### Table of effective electron mass and minimum direct gap: crystals that contain oxygen

The table below lists the effective electron mass and minimum direct gap of 7 crystals that contain oxygen, calculated at the revPBE level with FLEUR. Relaxed structures from PBEsol served as the starting point for these calculations.

| crystal | structure | electron mass (mₑ) | minimum direct gap (eV) |
|---|---|---|---|
| BaSrHf2O6 | Fm-3m | 0.47 | 3.82 |
| Li2TaNbO6 | R-3 | 0.63 | 3.07 |
| SrTi2PbO6 | Fm-3m | 0.62 | 2.01 |
| MgCdSn2O6 | R3 | 0.24 | 1.99 |
| GeSnCO | R3m | 0.25 | 1.65 |
| ZnCdSn2O6 | R3 | 0.19 | 1.47 |
| Cu4SO | P-43m | 0.18 | 1.17 |

A larger effective electron mass tends to go with a larger minimum direct gap, although not in every case. Compare Li2TaNbO6 with BaSrHf2O6: effective electron mass 0.63 mₑ against 0.47 mₑ, minimum direct gap 3.07 eV against 3.82 eV. Here the larger effective electron mass comes with a smaller minimum direct gap, contrary to the tendency. The largest effective electron mass belongs to Li2TaNbO6 (0.63 mₑ) and the smallest to Cu4SO (0.18 mₑ). The 3 crystals that contain tin have a mean effective electron mass of 0.23 mₑ, against 0.47 mₑ for the remainder. Whether each of these crystals can actually be prepared is not shown by such calculations, and some of them are purely hypothetical.